The table below lists density, longitudinal speed of sound and transverse speed of sound for 18 crystals that contain germanium, all calculated with PET-OMat-S in UPET 0.3.1.

| crystal | structure | density (g/cm³) | longitudinal speed of sound (km/s) | transverse speed of sound (km/s) |
|---|---|---|---|---|
| GeSnPb6C4 | C2 | 8.420 | 3.3 | 1.8 |
| SrLaPd4Ge4 | Pmmn | 7.784 | 4.0 | 2.0 |
| SiGe4Sn | Imm2 | 4.794 | 4.6 | 2.8 |
| Li4Ga4SiGe3 | P-43m | 4.313 | 4.9 | 2.9 |
| Ca4SiGe7 | R3m | 3.972 | 5.0 | 3.1 |
| TiSi3Ge4 | P-43m | 3.789 | 5.0 | 2.5 |
| Si8GeSn3 | Cm | 3.491 | 5.1 | 2.8 |
| ZrVSiGe | Pmm2 | 6.117 | 5.5 | 2.8 |
| Cr6GeSn | P-3m1 | 7.874 | 5.7 | 2.9 |
| TiTaSi2Ge2 | F222 | 7.733 | 6.0 | 3.6 |
| NbVW2Si4Ge4 | Pmma | 8.635 | 6.3 | 3.8 |
| Zn2SiGeP4 | I-4 | 3.709 | 6.3 | 3.8 |
| GeSnO4 | F-43m | 2.816 | 6.3 | 2.5 |
| Mo6SiGe | F4_132 | 9.379 | 6.4 | 3.5 |
| Fe4Co2SiGe | P-4m2 | 8.071 | 6.5 | 3.4 |
| Si10GeSn | Cm | 3.006 | 7.0 | 4.2 |
| Si4Ge | C2/m | 2.927 | 7.3 | 4.4 |
| MgGeN2 | R-3m | 5.344 | 8.4 | 5.1 |

The longitudinal speed of sound and the transverse speed of sound move in the same direction for most of these crystals, with a higher longitudinal speed of sound generally meaning a higher transverse speed of sound. The tendency does not hold for GeSnO4 and Ca4SiGe7. The longitudinal speed of sound is 6.3 km/s for GeSnO4 and 5.0 km/s for Ca4SiGe7, while the transverse speed of sound is 2.5 km/s and 3.1 km/s respectively, so the transverse speed of sound of GeSnO4 is lower. Looking at the transverse speed of sound, MgGeN2 sits at the top with 5.1 km/s, while GeSnPb6C4 is at the bottom with 1.8 km/s.